**Calculated band gaps of crystals with the zinc-blende structure**

Below are calculated values for 9 crystals with the zinc-blende structure. The table gives the band gaps, computed with LDA in CP2K 2026.2. Before these calculations, the structures had been relaxed with PBE. Unlike the other columns, the mean atomic mass was not calculated. It is taken from the formula.

| crystal | mean atomic mass (u) | band gap (eV) |
|---|---|---|
| BN | 12.41 | 4.4 |
| SiC | 20.05 | 1.4 |
| BAs | 42.87 | 1.2 |
| SiGe | 50.36 | 0.6 |
| ZnO | 40.69 | 0.5 |
| InN | 64.41 | 0.0 |
| InSb | 118.29 | 0.0 |
| CrSe | 65.48 | 0.0 |
| GaAs | 72.32 | 0.0 |

As a tendency, the mean atomic mass is lower in crystals whose band gap is larger. Compare BAs with ZnO. The band gap is 1.2 eV for BAs and 0.5 eV for ZnO. The mean atomic mass is 42.87 u for BAs and 40.69 u for ZnO, so it is higher for the crystal with the larger band gap.

Band gaps from LDA are usually smaller than measured ones.